**On the density and volume per atom of elemental crystals**

For 11 elemental crystals, the density and volume per atom were calculated with PBEsol+D3(BJ)+ATM in GPAW, and the results are collected in the following table.

```
crystal  structure  density (g/cm³)  volume per atom (Å³)
Hf             fcc             14.1                  21.0
Al             fcc              2.9                  15.7
Ga            Cmcm              6.0                  19.2
Ir             fcc             23.2                  13.8
Au           Pm-3m             16.9                  19.4
Bi             bcc             12.1                  28.6
Sb            R-3m              7.1                  28.5
Pd             fcc             12.4                  14.2
Al             hcp              2.8                  15.8
Zn             bcc              7.9                  13.7
Ni             bcc              9.4                  10.4
```

Among the crystals listed, Bi has the largest volume per atom, at 28.6 Å³, whereas the smallest volume per atom, 10.4 Å³, belongs to Ni. No clear relation between the density and the volume per atom can be discerned in this table. Dividing the mean atomic mass, in u, by the volume per atom, in Å³, and multiplying by 1.6605 gives the density in g/cm³.